In this section we look at 8 crystals that contain palladium, whose net spin moment per atom, degree of spin polarisation near the Fermi level and Fermi velocity were calculated with SCAN in VASP and are given in the table below. The geometries entering these calculations come from a prior relaxation with PBEsol.

\begin{tabular}{lrrrr}
\hline
crystal & structure & net moment per atom (μB) & degree of spin polarisation (\%) & mean Fermi velocity (×10⁵ m/s) \\
\hline
Fe2PdPt & Pmmm & 1.741 & 50.70 & 5.0 \\
FePd3 & Pmmm & 1.039 & 54.05 & 4.7 \\
FePd & R-3m & 1.647 & 67.73 & 4.2 \\
Ni3Pd & Fm-3m & 0.599 & 69.76 & 3.9 \\
CoNiPd2 & P-6m2 & 0.888 & 71.02 & 3.8 \\
Ni3Pd & P4/mmm & 0.620 & 72.18 & 3.0 \\
Ni3Pd & R-3m & 0.667 & 72.70 & 3.3 \\
CoPd & CsCl type & 1.162 & 74.15 & 4.5 \\
\hline
\end{tabular}

The table suggests that the net spin moment per atom generally follows the Fermi velocity: crystals whose Fermi velocity is higher mostly have a net spin moment per atom that is larger too. Looking closely, FePd3 and FePd do not fit the pattern. The Fermi velocity is 4.7 ×10⁵ m/s for FePd3 and 4.2 ×10⁵ m/s for FePd, while the net spin moment per atom is 1.039 μB for FePd3 and 1.647 μB for FePd, so the net spin moment per atom of FePd3 is smaller. The Fermi velocity is highest for Fe2PdPt, where it reaches 5.0 ×10⁵ m/s, and lowest for Ni3Pd (P4/mmm), where it comes to 3.0 ×10⁵ m/s.